## Calculated density, band gap and mean nearest-neighbour distance of crystals that contain silver

We calculated the density, band gap and mean nearest-neighbour distance for 8 crystals that contain silver and collected the results in the table below. The method was PBEsol+D3(BJ), and the program was SIESTA.

| crystal | density (g/cm³) | band gap (eV) | mean nearest-neighbour distance (Å) |
|---|---|---|---|
| Ag4SO (P-43m) | 6.53 | 0.9 | 2.07 |
| Ba2AgSbO6 (I4/m) | 6.99 | 0.7 | 2.15 |
| Cs2AgBiF6 (Fm-3m) | 5.89 | 2.5 | 2.47 |
| Ag2S (antifluorite) | 7.46 | 0.0 | 2.62 |
| AgAuF4 (I4/mcm) | 7.53 | 0.5 | 2.05 |
| BaSrAgSbO6 (I-4) | 6.65 | 0.7 | 2.14 |
| CsAg3S2 (C2/m) | 6.55 | 0.5 | 2.64 |
| SrAgSF (P4/nmm) | 5.87 | 1.4 | 2.54 |

Next we compared the band gap with the density. Crystals with a larger band gap mostly had a lower density, though not in every case. Not all crystals followed this. Compared with CsAg3S2, Ba2AgSbO6 had a larger band gap, 0.7 eV against 0.5 eV, and still a higher density, 6.99 g/cm³ against 6.55 g/cm³.